**The mean nearest-neighbour distance and maximum atomic spin moment of crystals that contain platinum**

We calculated the mean nearest-neighbour distance and maximum atomic spin moment of 11 crystals that contain platinum with revTPSS, using VASP, and collect the results here.

```
crystal      structure  mean nearest-neighbour distance (Å)  max. spin moment of an atom (μB)
MnPt3       Cu3Au type                               2.7414                             3.736
MnPt         CsCl type                               2.6717                             3.879
CoPt              R-3m                               2.6156                             1.809
FePt         CsCl type                               2.6142                             3.012
CoPt         CsCl type                               2.5786                             1.996
Ni3Pt       Cu3Au type                               2.5452                             0.746
MnFeNiPt          P4mm                               2.5285                             3.549
Co2Cu4PdPt        P4mm                               2.5107                             1.797
Co2NiCu4Pt        P4mm                               2.4831                             1.676
Fe3Co2Pt        P4/mmm                               2.4639                             2.869
Ni3Pt             P2/m                               2.4592                             0.711
```

As a rule, the mean nearest-neighbour distance is larger where the maximum atomic spin moment is larger, with some exceptions. Compare MnFeNiPt and CoPt (R-3m). The maximum atomic spin moment is larger for MnFeNiPt (3.549 μB against 1.809 μB), but the mean nearest-neighbour distance of MnFeNiPt is smaller (2.5285 Å against 2.6156 Å), contrary to the trend. The maximum atomic spin moment is largest for MnPt, with 3.879 μB, and smallest for Ni3Pt (P2/m), with 0.711 μB.